For 11 crystals of space group P-4m2, mean nearest-neighbour distance, elastic constant C13 and transverse speed of sound were calculated with PBEsol using GPAW and are tabulated below.

```
crystal,mean nearest-neighbour distance (Å),C13 (GPa),transverse speed of sound (km/s)
CsKCdSe2,2.998,19,1.4
In3AuSb2Te2,2.769,40,1.7
GaTlSb2,2.719,34,1.8
GaAlSb2,2.654,40,2.5
InAgSe2,2.601,49,1.6
Al2SbAs,2.533,47,2.9
SiGe2Sn,2.485,44,2.9
MgCdS2,2.465,53,2.2
In2AsN,2.320,69,2.1
Si7C,2.214,73,5.1
Co2IN,2.022,80,1.3
```

At 2.998 Å, the mean nearest-neighbour distance of CsKCdSe2 is the largest mean nearest-neighbour distance in the table. At 2.022 Å, that of Co2IN is the smallest mean nearest-neighbour distance. On the whole, the mean nearest-neighbour distance is smaller where the elastic constant C13 is higher. InAgSe2 is an exception: its elastic constant C13 is higher than that of SiGe2Sn (49 GPa against 44 GPa), yet its mean nearest-neighbour distance is larger (2.601 Å against 2.485 Å).